**Table of maximum gap near the Fermi level and maximum atomic spin moment for point defects in crystals that contain fluorine**

Calculations with PBEsol in GPAW gave the maximum gap near the Fermi level and maximum atomic spin moment of 9 point defects in crystals that contain fluorine, which are collected in this table. All crystals were taken in structures that had already been relaxed with PBE.

```
crystal      crystal structure                                                               defect  max. gap near the Fermi level (eV)  max. spin moment of an atom (μB)
KNbF6                 P4_2/mcm                                           Sn-doped, cell of 32 atoms                                 5.3                               0.1
BeF2                    P3_121                                           Al-doped, cell of 27 atoms                                 5.1                               0.2
MgF2                      Imma                                           Cu-doped, cell of 24 atoms                                 3.9                               0.7
Cs2NaYF6                 Fm-3m                                                              8.33% S                                 3.8                               0.4
LiPF6                      R-3  F vacancy, +3% biaxial strain in the (0001) plane, cell of 31 atoms                                 3.5                               0.3
BaClF                   P4/nmm                                           Te-doped, cell of 24 atoms                                 3.5                               0.3
Y2P3H6F3                  P321                                     P interstitial, cell of 43 atoms                                 1.9                               0.2
Rb3NaMg4F12              Im-3m                                    Cu interstitial, cell of 41 atoms                                 1.5                               0.2
NaAuF4                  I4/mcm                                           Sn-doped, cell of 24 atoms                                 1.0                               0.6
```

In this set of crystals, the maximum gap near the Fermi level gave no clear indication of the maximum atomic spin moment. No crystal in the table had a maximum gap near the Fermi level above that of Sn-doped KNbF6, which was 5.3 eV, or below that of Sn-doped NaAuF4, which was 1.0 eV.